## Distance to the site's neighbours and change in volume per atom of iron-doped crystals

Here are the calculated distance to the site's neighbours and change in volume per atom of 10 iron-doped crystals. Method: SevenNet-0, run in SevenNet.

| crystal | crystal structure | defect | mean distance to neighbours (Å) | change in volume (%) |
|---|---|---|---|---|
| NbAl10Mo | P312 | Fe-doped, cell of 36 atoms | 2.76 | −1.433 |
| TaRu3 | Cu3Au type | Fe-doped, cell of 32 atoms | 2.72 | −0.509 |
| ZnAg2I4 | Pmn2_1 | Fe-doped, cell of 28 atoms | 2.62 | −0.738 |
| NiRu3 | P-6m2 | Fe-doped, +1% biaxial strain in the (0001) plane, cell of 36 atoms | 2.59 | 0.007 |
| HfCoNiSi2 | I-4m2 | Fe-doped, cell of 25 atoms | 2.24 | 0.107 |
| ZnO | rock salt | Fe-doped, cell of 32 atoms | 2.17 | 0.488 |
| Ba2SrSn3O9 | P4/mmm | Fe-doped, cell of 30 atoms | 2.05 | −1.274 |
| HfTiPb2O6 | Pmm2 | Fe-doped, cell of 40 atoms | 2.01 | 1.298 |
| SrCuO2 | P4/mmm | Fe-doped, cell of 32 atoms | 1.98 | 0.580 |
| GeO2 | P4_2/mnm | Fe-doped, cell of 24 atoms | 1.98 | 1.710 |

- Of all crystals here, Fe-doped GeO2 has the largest change in volume per atom (1.710 %) and Fe-doped NbAl10Mo the smallest change in volume per atom (−1.433 %).
- Crystals with a larger change in volume per atom mostly have a smaller distance to the site's neighbours.
- Compare Fe-doped NiRu3 and Fe-doped Ba2SrSn3O9. Fe-doped NiRu3 has a larger change in volume per atom (0.007 %, against −1.274 % for Fe-doped Ba2SrSn3O9), but a larger distance to the site's neighbours (2.59 Å, against 2.05 Å).
- Of the crystals, 5 contain oxygen. Their mean change in volume per atom is 0.560 %, against −0.513 % for the others.